We list below the electron affinity, band gap and ionisation energy of 9 films that contain oxygen. None of these numbers is measured: all come from LDA calculations run in CP2K 2026.2. The atomic positions and cell shapes come from an earlier relaxation with r2SCAN.

```
crystal	crystal structure	film	electron affinity (eV)	band gap (eV)	ionisation energy (eV)
In2O3(010)	Pbcn	11.1 Å	6.5	0.271	6.782
GeO2(001)	rutile	4.3 Å	6.5	0.511	6.984
MgCd3O4(010)	Amm2	12.9 Å	5.3	0.565	5.894
GaAgO2(11-20)	R-3m	7.5 Å	5.0	0.643	5.630
LaVO4(110)	I4_1/amd	10.5 Å	4.6	2.763	7.357
ScInO3(0001)	R-3	14.3 Å	3.7	2.815	6.543
ScOF(010)	P2_1/c	10.2 Å	1.3	2.840	4.105
CaTiO3(001)	Pnma	5.3 Å	3.4	2.892	6.282
Al2O3(100)	C2/m	17.2 Å	2.7	4.376	7.073
```

The band gap and the electron affinity tend to move in opposite directions: crystals with a larger band gap usually have a smaller electron affinity. One exception: CaTiO3(001) has a larger band gap than ScOF(010) (2.892 eV against 2.840 eV), while its electron affinity is larger (3.4 eV against 1.3 eV). Take ScInO3(0001) and ScOF(010): their band gaps (2.815 eV and 2.840 eV) are close, while their electron affinities (3.7 eV and 1.3 eV) are clearly apart.